# Calculated values of lattice parameter a, phonon-limited resistivity at 300 K and Debye temperature across crystals of space group I4_1md

We report the lattice parameter a, phonon-limited resistivity at 300 K and Debye temperature of 6 crystals of space group I4_1md. Every value results from a calculation with PBEsol in the unnamed code.

| crystal | a (Å) | resistivity from phonons at 300 K (μΩ cm) | elastic Debye temperature (K) |
|---|---|---|---|
| TiNbCN | 4.3337 | 19.5 | 833 |
| WMoC | 4.2705 | 21.2 | 544 |
| TiMoN | 4.1873 | 96.9 | 509 |
| ZrNbCN | 4.5059 | 28.8 | 715 |
| TiMoC | 4.2187 | 74.0 | 500 |
| TiWN | 4.2087 | 40.1 | 490 |

Of all entries, TiMoN shows the highest phonon-limited resistivity at 300 K, at 96.9 μΩ cm, while TiNbCN shows the lowest phonon-limited resistivity at 300 K, at 19.5 μΩ cm. A higher phonon-limited resistivity at 300 K mostly goes with a smaller lattice parameter a in this set. The trend does not hold for ZrNbCN and TiNbCN. Although the phonon-limited resistivity at 300 K of ZrNbCN is higher (28.8 μΩ cm against 19.5 μΩ cm), its lattice parameter a is larger (4.5059 Å against 4.3337 Å).